**Minimum optical phonon frequency, minimum direct gap, maximum zone-centre phonon frequency without LO shift and density, crystals of space group Imm2**

Calculated minimum optical phonon frequency, minimum direct gap, maximum zone-centre phonon frequency without LO shift and density of 6 crystals of space group Imm2. Method PBEsol, program VASP 6.6.1.

```
crystal      min. optical phonon at Γ (cm⁻¹)  minimum direct gap (eV)  max. phonon at Γ, no LO shift (cm⁻¹)  density (g/cm³)
AlGa2In2As5                            45.06                    0.193                                   359             5.15
AlGa2SbAs2                             58.19                    0.393                                   356             4.90
SiGe2                                  83.27                    0.973                                   402             4.42
Si2Ge                                  97.24                    0.932                                   479             3.42
Al5SbAs2P2                             57.79                    0.949                                   424             3.38
Al2GaP3                               111.90                    1.779                                   440             2.95
```

Of all entries, AlGa2In2As5 has the highest density and Al2GaP3 the lowest density, with 5.15 g/cm³ and 2.95 g/cm³. Density tends to fall as minimum direct gap rises in this table. An exception is SiGe2: its minimum direct gap is larger than that of Si2Ge (0.973 eV against 0.932 eV), yet its density is higher (4.42 g/cm³ against 3.42 g/cm³). Crystals that contain arsenic (3 of them) average 4.48 g/cm³ in density, against 3.60 g/cm³ for the others.